Each row gives Drude plasma energy and volume per atom for one of 15 crystals of two elements. The values come from PBE calculations in VASP.

```
crystal             Drude plasma energy (eV)  volume per atom (Å³)
Nb3Au (Fm-3m)                          4.964                17.950
HfGa2 (P6/mmm)                         5.381                17.480
Li5Zn (P-62m)                          5.779                17.384
TiAl5 (P-62m)                          4.946                16.535
TiAl (Amm2)                            2.271                16.410
TiW4 (I4/m)                            5.838                16.064
Al5Ni (P4/mmm)                         7.761                15.015
RhIr3 (Cu3Au type)                     9.572                14.381
AlRh (C2/m)                            5.421                13.972
Ni3Pd (Pmmm)                           6.074                12.110
CoCu3 (Fm-3m)                          5.903                11.803
Ni3O2 (R-3m)                           2.784                11.508
TiN (rock salt)                        7.654                 9.589
RuB2 (Pmmn)                            3.549                 9.037
TiH2 (I4/mmm)                          3.070                 7.187
```

No clear link between the volume per atom and the Drude plasma energy is seen here. The largest volume per atom is found for Nb3Au, with 17.950 Å³. The smallest is found for TiH2, with 7.187 Å³.